### Crystals of four elements: calculated minimum direct gaps

For 7 crystals of four elements, the minimum direct gaps listed in the table are results of calculations carried out with CP2K at the PBE level. Before these calculations, all structures were relaxed using PBEsol. Only the mean atomic mass is independent of the calculations, being determined by the formula alone.

| crystal | structure | mean atomic mass (u) | minimum direct gap (eV) |
|---|---|---|---|
| Y2Al2In3N7 | R3m | 48.2 | 1.621 |
| AlGa2BN4 | P3m1 | 29.2 | 3.020 |
| Y6ScAlN8 | P2/m | 44.8 | 0.178 |
| BaZrAl2O6 | Imm2 | 37.9 | 3.346 |
| InBAsP | Pmn2_1 | 57.9 | 0.209 |
| Zn4SiGeO8 | I-4 | 35.0 | 2.487 |
| YInCu2O4 | P-3m1 | 49.4 | 0.957 |

The data suggest that the minimum direct gap is generally smaller in crystals whose mean atomic mass is higher. One pair that goes against it is YInCu2O4 and Y6ScAlN8. Although YInCu2O4 has the higher mean atomic mass, 49.4 u compared with 44.8 u, its minimum direct gap of 0.957 eV is larger than the 0.178 eV of Y6ScAlN8.